Table of degrees of spin polarisation near the Fermi level for crystals that contain vanadium

I calculated degrees of spin polarisation near the Fermi level for 7 crystals that contain vanadium with PW91, using GPAW. The results are collected in the table below. All structures used here had first been relaxed with PBE. The mean atomic mass is given by the formula and was not part of the calculations.

```
crystal    structure  degree of spin polarisation (%)  mean atomic mass (u)
TiVCrN3         P3m1                              5.2                 32.14
VPtSi          P-62m                              9.6                 91.37
BaV2PbSe6      P-6m2                             72.1                 92.02
VPt3          I4/mmm                             33.9                159.05
TiVO4          I-4m2                             95.0                 27.13
VRuSi          P-62m                             16.5                 60.03
VWO4           I-4m2                             77.1                 49.80
```

- The highest degree of spin polarisation near the Fermi level in the table belongs to TiVO4 (95.0 %), the lowest to TiVCrN3 (5.2 %).
- No clear connection between the mean atomic mass and the degree of spin polarisation near the Fermi level shows up in these results.
- The mean atomic mass hardly separates VPtSi from BaV2PbSe6 (91.37 u against 92.02 u). The degree of spin polarisation near the Fermi level, however, does: 9.6 % for VPtSi, 72.1 % for BaV2PbSe6.